## Crystals that contain molybdenum: density and volume per atom

Calculated density and volume per atom are tabulated for 6 crystals that contain molybdenum. Calculations were done with PBE in the unnamed code. The mean atomic mass is not a calculated result. It follows from the formula.

| crystal | density (g/cm³) | volume per atom (Å³) | mean atomic mass (u) |
|---|---|---|---|
| MoH6 (P4/mmm) | 3.8 | 6.4 | 14.57 |
| MoSiB4 (Cmmm) | 4.5 | 10.3 | 27.88 |
| Mg6MoBi (Amm2) | 4.4 | 21.3 | 56.34 |
| MoPbH3 (cubic perovskite) | 9.4 | 10.8 | 61.23 |
| TiMo3Ge8 (C2/m) | 8.1 | 15.6 | 76.40 |
| TaMo4 (P4/mmm) | 10.1 | 18.6 | 112.95 |

Of all entries, Mg6MoBi has the largest volume per atom (21.3 Å³) and MoH6 the smallest (6.4 Å³). A tendency is seen: as the volume per atom rises, the mean atomic mass mostly rises with it. Against this trend, the mean atomic mass of Mg6MoBi (56.34 u) is lower than that of TiMo3Ge8 (76.40 u), even though the volume per atom of Mg6MoBi (21.3 Å³) is larger than that of TiMo3Ge8 (15.6 Å³).